### Crystals that contain tantalum: maximum atomic spin moment, volume per atom and band gap on the k-point mesh

VASP 6.6.1 calculations at the PBE+U level gave the maximum atomic spin moment, volume per atom and band gap on the k-point mesh of 11 crystals that contain tantalum shown in the table. Gaps under 0.1 eV are given as zero. Not all of these crystals are necessarily possible to make, and this is not shown by calculations of this kind. Some exist only on paper.

```
crystal	max. spin moment of an atom (μB)	volume per atom (Å³)	gap on the k-point mesh (eV)
RbTa2CrO7 (Pmc2_1)	3.01	14.12	2.1
TaFeO4 (I4_1md)	4.30	11.45	2.3
Ta2Mn2Co2O9 (P-3c1)	4.61	11.68	0.1
TaMnTlO4 (P4_322)	4.63	14.78	1.8
Rb2EuTa2O7 (Cmcm)	6.72	15.55	0.3
Ba4TaMnO8 (Cmmm)	3.90	16.21	1.4
KTa2MnO7 (Pmc2_1)	4.07	13.67	0.5
Eu3Ta2MnO9 (P-3m1)	6.74	13.66	1.6
CsTaCr3O9 (Pmn2_1)	2.45	13.18	0.3
TaCrAgO5 (C2/c)	1.97	14.15	0.9
Sr3TaCrO7 (I4mm)	2.87	13.91	0.5
```

The largest band gap on the k-point mesh in the table is that of TaFeO4, 2.3 eV, and the smallest is that of Ta2Mn2Co2O9, 0.1 eV. Comparing the band gap on the k-point mesh with the maximum atomic spin moment for these crystals gives no clear relation.